Results for point defects in crystals that contain magnesium: maximum shift of a host atom and maximum gap near the Fermi level

For 19 point defects in crystals that contain magnesium, the maximum shift of a host atom and maximum gap near the Fermi level were calculated with r2SCAN in the unnamed plane-wave code. The values are collected in the following table.

| crystal | crystal structure | defect | max. shift of a host atom (Å) | max. gap near the Fermi level (eV) |
|---|---|---|---|---|
| Mg7ZnO8 | Cmmm | Zn-on-Mg antisite (site 4 of 4), cell of 64 atoms | 0.03 | 4.405 |
| Mg3ZnO4 | Cmmm | Zn-on-Mg antisite (site 2 of 2), cell of 32 atoms | 0.02 | 3.957 |
| MgO | wurtzite | Mg interstitial, cell of 37 atoms | 0.82 | 3.855 |
| MgZnO2 | P-4m2 | Zn vacancy, cell of 31 atoms | 0.24 | 2.504 |
| Sr2MgWO6 | I4/m | W-on-Mg antisite, cell of 40 atoms | 0.08 | 2.361 |
| Mg7ZnS8 | Cmmm | S vacancy (site 2 of 3), cell of 31 atoms | 1.14 | 2.229 |
| Mg2TiGeO6 | R3 | Ge interstitial, cell of 41 atoms | 0.64 | 1.986 |
| Mg3AlGaO6 | R3m | Al interstitial, cell of 45 atoms | 1.32 | 1.932 |
| Mg2TeS | P3m1 | S vacancy, cell of 35 atoms | 0.49 | 1.826 |
| MgZnCd2S4 | P3m1 | S vacancy (next to 3 Cd and 1 Zn), cell of 31 atoms | 0.49 | 1.807 |
| MgTe | NiAs type | Te interstitial, cell of 49 atoms | 1.30 | 1.662 |
| MgZn3O4 | P3m1 | Zn-on-Mg antisite, cell of 32 atoms | 0.02 | 1.596 |
| MgZn7O8 | Pm | O vacancy (site 4 of 8), cell of 31 atoms | 0.26 | 1.577 |
| MgAlInO4 | R3m | Cu interstitial, cell of 29 atoms | 0.61 | 1.493 |
| MgNiO3 | R-3 | O interstitial, cell of 41 atoms | 0.76 | 1.481 |
| Mg2SiSnN4 | Pc | N vacancy (site 1 of 4), cell of 31 atoms | 0.19 | 1.167 |
| MgMnTeO6 | P312 | O vacancy, cell of 26 atoms | 0.26 | 1.106 |
| MgZnCd2S2O2 | Amm2 | Zn interstitial, cell of 33 atoms | 1.56 | 0.921 |
| MgCo2O4 | spinel | Co vacancy, cell of 27 atoms | 0.28 | 0.252 |

The values in the table reveal no clear connection between maximum shift of a host atom and maximum gap near the Fermi level. The largest maximum gap near the Fermi level in the table belongs to the Zn-on-Mg antisite in Mg7ZnO8 (4.405 eV), the smallest to the Co vacancy in MgCo2O4 (0.252 eV).